This table holds calculated density, longitudinal speed of sound and transverse speed of sound for 7 crystals that contain silver. The calculations used PET-OMAD-S and were run in UPET.

```
crystal     structure  density (g/cm³)  longitudinal speed of sound (km/s)  transverse speed of sound (km/s)
AgHgPS3            Cc             5.74                                 3.2                              1.65
NaAg3Cl4        Pm-3m             4.95                                 3.6                              1.48
Y2AgAu        Heusler             8.89                                 3.7                              1.86
Mg2Cd3Ag3       P-6m2             8.02                                 3.9                              2.11
Ag3Pt      Cu3Au type            13.40                                 3.9                              1.79
SrCuAgGe2       I-4m2             6.89                                 4.2                              2.35
AgW4             I4/m            17.56                                 4.5                              2.14
```

Of the crystals in the table, AgW4 has the highest density, at 17.56 g/cm³, and NaAg3Cl4 has the lowest density, at 4.95 g/cm³. The density and the longitudinal speed of sound tend to move together in this set: crystals with a higher density usually have a higher longitudinal speed of sound. Against this trend, Y2AgAu has a longitudinal speed of sound of 3.7 km/s, which is lower than the 4.2 km/s of SrCuAgGe2, although its density of 8.89 g/cm³ is higher than the 6.89 g/cm³ of SrCuAgGe2.